Values: minimum direct gap, shear modulus and mean nearest-neighbour distance of 18 crystals of two elements, obtained from optB88-vdW calculations run in CP2K 2026.2.

| crystal | minimum direct gap (eV) | shear modulus (GPa) | mean nearest-neighbour distance (Å) |
|---|---|---|---|
| AlN (zinc blende) | 4.443 | 126 | 1.90 |
| CaS (rock salt) | 3.243 | 43 | 2.85 |
| BP (wurtzite) | 2.907 | 164 | 1.97 |
| ZnS (zinc blende) | 1.879 | 31 | 2.36 |
| Ge3N4 (Fd-3m) | 1.700 | 153 | 1.96 |
| AuCl (P4_2/ncm) | 1.623 | 7 | 2.38 |
| GaN (zinc blende) | 1.406 | 100 | 1.98 |
| AlSb (zinc blende) | 1.373 | 30 | 2.70 |
| GaP (zinc blende) | 1.346 | 50 | 2.39 |
| AuBr (P4_2/ncm) | 1.270 | 8 | 2.53 |
| SiGe (Pmm2) | 0.881 | 56 | 2.40 |
| WO3 (P4/nmm) | 0.572 | 96 | 1.83 |
| RuSe2 (Pa-3) | 0.537 | 90 | 2.52 |
| PbSe (rock salt) | 0.500 | 27 | 3.14 |
| InS (R3m) | 0.476 | 16 | 2.56 |
| TiC (zinc blende) | 0.470 | 43 | 2.05 |
| SnSe2 (CdI2 type) | 0.441 | 17 | 2.78 |
| InSe (P6_3/mmc) | 0.177 | 13 | 2.70 |

The shear modulus mostly falls as the mean nearest-neighbour distance rises: a larger mean nearest-neighbour distance tends to come with a lower shear modulus. The trend fails for CaS against AuCl. With the larger mean nearest-neighbour distance (2.85 Å against 2.38 Å), CaS has the higher shear modulus (43 GPa against 7 GPa).